# On the effective hole mass, effective electron mass and minimum direct gap of crystals of three elements

Here we turn to 14 crystals of three elements. Their effective hole mass, effective electron mass and minimum direct gap, as listed in the table, come from calculations with BLYP performed in SIESTA. The structures used here are those obtained from a preceding relaxation with PBE. Unlike the other columns, the mean atomic mass requires no calculation, since it is fixed by the formula.

```json
[
  {"crystal": "ScBO3", "structure": "R-3c", "hole mass (mₑ)": 1.721, "electron mass (mₑ)": 1.57, "mean atomic mass (u)": 21, "minimum direct gap (eV)": 4.15},
  {"crystal": "Zr3Si3N8", "structure": "R3", "hole mass (mₑ)": 1.883, "electron mass (mₑ)": 1.00, "mean atomic mass (u)": 34, "minimum direct gap (eV)": 2.45},
  {"crystal": "AlBO3", "structure": "R-3c", "hole mass (mₑ)": 1.341, "electron mass (mₑ)": 0.88, "mean atomic mass (u)": 17, "minimum direct gap (eV)": 6.14},
  {"crystal": "Rb3As5O9", "structure": "P31m", "hole mass (mₑ)": 1.984, "electron mass (mₑ)": 0.64, "mean atomic mass (u)": 46, "minimum direct gap (eV)": 3.16},
  {"crystal": "HfGe3F10", "structure": "Pmmm", "hole mass (mₑ)": 1.805, "electron mass (mₑ)": 0.56, "mean atomic mass (u)": 42, "minimum direct gap (eV)": 3.09},
  {"crystal": "HfSn3F10", "structure": "Pmmm", "hole mass (mₑ)": 2.132, "electron mass (mₑ)": 0.45, "mean atomic mass (u)": 52, "minimum direct gap (eV)": 2.57},
  {"crystal": "TaSbO5", "structure": "Pm", "hole mass (mₑ)": 2.173, "electron mass (mₑ)": 0.45, "mean atomic mass (u)": 55, "minimum direct gap (eV)": 1.37},
  {"crystal": "Lu2Ge2O5", "structure": "P-3m1", "hole mass (mₑ)": 1.866, "electron mass (mₑ)": 0.43, "mean atomic mass (u)": 64, "minimum direct gap (eV)": 1.14},
  {"crystal": "Zr3Ge3N8", "structure": "R3", "hole mass (mₑ)": 1.375, "electron mass (mₑ)": 0.36, "mean atomic mass (u)": 43, "minimum direct gap (eV)": 1.29},
  {"crystal": "CaZnO2", "structure": "Cm", "hole mass (mₑ)": 1.071, "electron mass (mₑ)": 0.33, "mean atomic mass (u)": 34, "minimum direct gap (eV)": 2.04},
  {"crystal": "ScInN2", "structure": "P3m1", "hole mass (mₑ)": 0.508, "electron mass (mₑ)": 0.21, "mean atomic mass (u)": 47, "minimum direct gap (eV)": 1.25},
  {"crystal": "Al4P3N", "structure": "R3m", "hole mass (mₑ)": 0.380, "electron mass (mₑ)": 0.21, "mean atomic mass (u)": 27, "minimum direct gap (eV)": 0.53},
  {"crystal": "MgZn4O5", "structure": "R3m", "hole mass (mₑ)": 0.635, "electron mass (mₑ)": 0.20, "mean atomic mass (u)": 37, "minimum direct gap (eV)": 1.23},
  {"crystal": "Zn4CdO5", "structure": "R3m", "hole mass (mₑ)": 0.371, "electron mass (mₑ)": 0.10, "mean atomic mass (u)": 45, "minimum direct gap (eV)": 0.32}
]
```

Within this set, TaSbO5 shows the largest effective hole mass and Zn4CdO5 the smallest. A larger effective hole mass generally goes along with a larger effective electron mass in this table.

A comparison of TaSbO5 with ScBO3 runs the other way. With 2.173 mₑ against 1.721 mₑ, the effective hole mass of TaSbO5 is larger, while its effective electron mass, 0.45 mₑ against 1.57 mₑ, is smaller. A further exception is provided by Lu2Ge2O5 and AlBO3. Although Lu2Ge2O5 has the larger effective hole mass (1.866 mₑ against 1.341 mₑ), its effective electron mass is smaller than that of AlBO3 (0.43 mₑ against 0.88 mₑ). Splitting the table, one finds a mean effective hole mass of 0.692 mₑ among the 3 crystals that contain zinc and of 1.561 mₑ among the others.